Formation energy and volume per atom of crystals of space group P6_3/mmc

We ran PET-MAD-S 1.6 calculations in UPET 0.3.1 for 10 crystals of space group P6_3/mmc. The table shows the resulting formation energy and volume per atom. Mean atomic masses were not calculated. They were taken from the formulas.

```
crystal   mean atomic mass (u)  formation energy (eV/atom)  volume per atom (Å³)
Ti3AlSi2                  37.8                      -0.312                  17.0
K3Bi                      81.6                      -0.437                  43.5
CuS                       47.8                      -0.299                  16.8
SrAlSn                    77.8                      -0.528                  29.0
ZrRe2                    154.5                      -0.409                  17.5
YP                        59.9                      -1.646                  28.1
Ti3AlGe2                  52.6                      -0.317                  17.7
Ti3AlC2                   32.4                      -0.926                  12.8
YMg2                      45.8                      -0.130                  26.3
HgSe                     139.8                      -0.167                  29.7
```

The highest formation energy in the table belongs to YMg2, at -0.130 eV/atom. The lowest belongs to YP, at -1.646 eV/atom. Knowing the mean atomic mass tells little about the formation energy here. The series Ti3AlC2 -0.926 eV/atom, Ti3AlSi2 -0.312 eV/atom, Ti3AlGe2 -0.317 eV/atom changes one element down a group. The formation energy rises at some steps and falls at others.